For each of 9 germanium-doped crystals, the table gives the distance to the site's neighbours, change in volume per atom, substitution energy and gap between filled and empty levels as calculated with HSE06 in the unnamed plane-wave code.

```
crystal      crystal structure                      defect  mean distance to neighbours (Å)  change in volume (%)  substitution energy (eV)  gap between filled and empty levels (eV)
TaNO                      C2/m  Ge-doped, cell of 36 atoms                           2.0250                 -0.85                     6.389                                     1.736
Si2CN4                    Aea2  Ge-doped, cell of 28 atoms                           1.6405                 -1.74                     3.204                                     4.316
GaCd2AgTe4               I-42m  Ge-doped, cell of 32 atoms                           2.7449                  0.83                     1.679                                     0.000
ZnCuAgSnSe4                I-4  Ge-doped, cell of 32 atoms                           2.4057                 -1.36                     0.382                                     0.930
MoBi6O12                   R-3  Ge-doped, cell of 57 atoms                           2.4467                  0.74                    -0.765                                     1.920
ZrO2                    P2_1/c  Ge-doped, cell of 24 atoms                           2.3540                  3.58                     9.940                                     1.711
Cd2SnO4                   Pbam  Ge-doped, cell of 28 atoms                           1.9454                 -2.36                     0.209                                     2.140
CuPN2                    I-42d  Ge-doped, cell of 32 atoms                           2.1735                  5.98                     4.939                                     0.000
LaAsO4                  I4_1/a  Ge-doped, cell of 24 atoms                           1.7541                  0.81                     1.997                                     0.364
```

Crystals with a larger gap between filled and empty levels tend to have a smaller change in volume per atom. The trend does not hold for Ge-doped MoBi6O12 relative to Ge-doped ZnCuAgSnSe4: gap between filled and empty levels 1.920 eV against 0.930 eV, change in volume per atom 0.74 % against -1.36 %. The crystal with the larger gap between filled and empty levels thus has the larger change in volume per atom.

Another exception concerns Ge-doped ZrO2 and Ge-doped LaAsO4. Although Ge-doped ZrO2 has a larger gap between filled and empty levels than Ge-doped LaAsO4 (1.711 eV against 0.364 eV), its change in volume per atom is larger: 3.58 % against 0.81 %. Ge-doped TaNO (gap between filled and empty levels 1.736 eV) and Ge-doped ZrO2 (gap between filled and empty levels 1.711 eV) are nearly equal in gap between filled and empty levels but not in change in volume per atom, which is -0.85 % for Ge-doped TaNO and 3.58 % for Ge-doped ZrO2.

All defects are taken as neutral, and their energies are for atoms exchanged with the pure elements.